### Results for crystals that contain aluminium: density and volume per atom

For 12 crystals that contain aluminium, the density and volume per atom were computed at the LDA level in VASP and are listed here. We did not compute the mean atomic mass. It was obtained from the chemical formula.

```
crystal   structure  density (g/cm³)  mean atomic mass (u)  volume per atom (Å³)
InAlSb2       P-4m2             5.18                    96                 30.86
BaAlSi        P-6m2             4.04                    64                 26.35
AlAs           Imm2             3.71                    51                 22.81
SrAl2Ge2      P-3m1             4.32                    57                 22.03
TiAl        WC type             3.95                    37                 15.72
NbAl3        I4/mmm             4.71                    43                 15.31
Al2Cu        I4/mmm             4.27                    39                 15.22
Al2O3            P1             2.60                    20                 13.04
Ti2AlN     P6_3/mmc             4.51                    34                 12.59
AlNi           Cmmm             6.25                    43                 11.38
AlFe3B        Pm-3m             6.61                    41                 10.31
ZnAl2O4      spinel             4.73                    26                  9.19
```

There was a general trend in the table for the mean atomic mass to be higher when the volume per atom was larger. The trend did not hold for TiAl and AlNi: TiAl had the larger volume per atom (15.72 Å³, against 11.38 Å³ for AlNi), but its mean atomic mass, 37 u, was lower than that of AlNi, 43 u. At the top of the range for volume per atom was InAlSb2 with 30.86 Å³. At the bottom was ZnAl2O4 with 9.19 Å³.